### Maximum zone-centre phonon frequency without LO shift, minimum optical phonon frequency and minimum direct gap for crystals of three elements

This table holds calculated maximum zone-centre phonon frequency without LO shift, minimum optical phonon frequency and minimum direct gap for 7 crystals of three elements. The calculations used r2SCAN as implemented in the unnamed code.

| crystal | max. phonon at Γ, no LO shift (cm⁻¹) | min. optical phonon at Γ (cm⁻¹) | minimum direct gap (eV) |
|---|---|---|---|
| MgGeSb2 (I-42d) | 258.5 | 49 | 0.693 |
| GaAlSb2 (P-4m2) | 328.4 | 65 | 0.883 |
| SrCd2O3 (Immm) | 560.0 | -126 | 1.142 |
| Ag2PbO2 (I4_1/amd) | 514.7 | -217 | 1.563 |
| SrCu2O2 (I4_1/amd) | 608.7 | 57 | 2.121 |
| Li2PdO2 (Immm) | 623.3 | 235 | 2.159 |
| MgBe2P2 (P-3m1) | 529.5 | 172 | 3.121 |

The largest minimum direct gap belongs to MgBe2P2, at 3.121 eV. The smallest minimum direct gap belongs to MgGeSb2, at 0.693 eV. Where the minimum direct gap is larger, the maximum zone-centre phonon frequency without LO shift is usually higher too. MgBe2P2 runs against this: its minimum direct gap is larger than that of SrCu2O2 (3.121 eV against 2.121 eV), yet its maximum zone-centre phonon frequency without LO shift is lower (529.5 cm⁻¹ against 608.7 cm⁻¹). In the phonon table, a negative frequency stands for an imaginary one. Its presence means the structure is not stable in this form.